This table contains 15 crystals of space group Pmmm and their formation energy, degree of spin polarisation near the Fermi level, mean nearest-neighbour distance and density, each calculated with PBEsol in VASP.

\begin{tabular}{lrrrr}
\hline
crystal & formation energy (eV/atom) & degree of spin polarisation (\%) & mean nearest-neighbour distance (Å) & density (g/cm³) \\
\hline
ErTiC4 & -0.01 & 70 & 1.8376 & 7.885 \\
Cr2NClF2 & -1.40 & 30 & 2.0116 & 4.371 \\
Fe2CoCu & 0.10 & 36 & 2.4378 & 8.872 \\
MnCoNi5Cu & 0.00 & 17 & 2.4581 & 9.166 \\
Fe2Ni5Pd & -0.06 & 61 & 2.4730 & 9.472 \\
ZnFeNi2 & -0.12 & 50 & 2.4758 & 8.856 \\
MnCoNi5Pt & -0.04 & 32 & 2.4805 & 11.107 \\
Mn2Ni5Pd & -0.08 & 8 & 2.4881 & 9.291 \\
Co2Ni4PdPt & 0.00 & 76 & 2.5374 & 11.686 \\
Fe2CoNi3Pt2 & -0.15 & 44 & 2.5491 & 12.816 \\
Fe2Ni3Au3 & 0.12 & 75 & 2.5959 & 13.735 \\
FeCoPdIr & 0.06 & 7 & 2.6010 & 13.542 \\
FeCoPdRh & 0.04 & 22 & 2.6015 & 10.625 \\
FePd2Pt & -0.07 & 31 & 2.6641 & 13.668 \\
Ca3Ce3Sn2 & -0.28 & 53 & 3.2513 & 5.790 \\
\hline
\end{tabular}

The degree of spin polarisation near the Fermi level varies without clear dependence on the mean nearest-neighbour distance in this table. The 3 crystals that contain manganese have a mean degree of spin polarisation near the Fermi level of 19 %, the others one of 46 %. It is not clear from such calculations that all of these crystals can be made, and some of them are purely hypothetical.